On the minimum optical phonon frequency and formation energy of crystals of two elements

What follows is a table of 12 crystals of two elements together with their minimum optical phonon frequency and formation energy. The values are not measured but calculated, using PET-OMat-S as implemented in UPET 0.3.1. The mean atomic mass in the table is not a result of the calculations but follows directly from the chemical formula.

| crystal | structure | min. optical phonon at Γ (cm⁻¹) | formation energy (eV/atom) | mean atomic mass (u) |
|---|---|---|---|---|
| Mo6C5 | C2/m | 73.3 | −0.0047 | 57.8 |
| Ta2Ag | I4/mcm | 32.3 | 0.4817 | 156.6 |
| Co7Sn4 | P-6m2 | −44.9 | 0.0984 | 80.7 |
| MoSn2 | P6_222 | 79.3 | 0.2122 | 111.1 |
| Al3Co | P6_3/mmc | 115.3 | −0.4045 | 35.0 |
| Ti2W5 | C2/m | 109.0 | −0.0450 | 145.0 |
| SrP6 | Pm-3m | −127.8 | 0.4361 | 39.1 |
| RuTe2 | Pa-3 | 92.2 | −0.3202 | 118.8 |
| ZrSi | Cmmm | 123.2 | −0.5628 | 59.7 |
| MoP | WC type | 370.8 | −0.6758 | 63.5 |
| SbAs | P4/mmm | 42.3 | 0.1713 | 98.3 |
| Pt9Re | P-6m2 | 15.7 | 0.0049 | 194.2 |

The formation energies range from −0.6758 eV/atom for MoP up to 0.4817 eV/atom for Ta2Ag. The formation energy broadly moves against the minimum optical phonon frequency, so that crystals whose minimum optical phonon frequency is higher tend to have a formation energy that is lower. A departure from this tendency is seen for MoSn2 and Pt9Re. Of the two, MoSn2 has the higher minimum optical phonon frequency, 79.3 cm⁻¹ compared with 15.7 cm⁻¹, whereas its formation energy, 0.2122 eV/atom, is higher than the 0.0049 eV/atom of Pt9Re.

Where a phonon frequency in the table carries a negative sign, it denotes an imaginary mode, and such a mode shows that the crystal is not stable in the given structure.